### Band gap and volume per atom across crystals of space group I-42m

Below are 10 crystals of space group I-42m. The band gap and volume per atom shown for them are LDA results from SIESTA 5.4.2. Keep in mind that the mean atomic mass is not computed. It is fixed by the formula.

| crystal | band gap (eV) | volume per atom (Å³) | mean atomic mass (u) |
|---|---|---|---|
| SrHf2PbO6 | 3.4 | 13.25 | 74.8 |
| Hf3TiO8 | 3.4 | 10.42 | 59.3 |
| KMg2GaS4 | 2.4 | 21.92 | 35.7 |
| Mg2GaAgS4 | 2.1 | 21.46 | 44.3 |
| CaTi2PbO6 | 1.9 | 11.33 | 43.9 |
| Zn2GaAgTe4 | 0.8 | 27.93 | 102.3 |
| NiSn3P4 | 0.0 | 22.41 | 67.3 |
| CdCu2GeTe4 | 0.0 | 27.81 | 102.8 |
| MnAg2SnS4 | 0.0 | 21.76 | 64.7 |
| CdAu2SiTe4 | 0.0 | 29.53 | 130.6 |

CdAu2SiTe4 has the largest volume per atom here, 29.53 Å³. Hf3TiO8 has the smallest, 10.42 Å³. The band gap and the volume per atom tend to go opposite ways. A larger band gap usually comes with a smaller volume per atom. There can be exceptions. Compare Zn2GaAgTe4 with MnAg2SnS4. The band gap is 0.8 eV for Zn2GaAgTe4 and 0.0 eV for MnAg2SnS4. The volume per atom is 27.93 Å³ for Zn2GaAgTe4 and 21.76 Å³ for MnAg2SnS4. So here the trend breaks, since the volume per atom of Zn2GaAgTe4 is larger. Likewise for KMg2GaS4 compared with CaTi2PbO6. The larger band gap belongs to KMg2GaS4, with 2.4 eV against 1.9 eV. Its volume per atom should then follow the tendency. Instead it is larger, with 21.92 Å³ against 11.33 Å³ for CaTi2PbO6. Now split the table. 3 crystals contain oxygen. Their mean volume per atom is 11.67 Å³. The others average 24.69 Å³.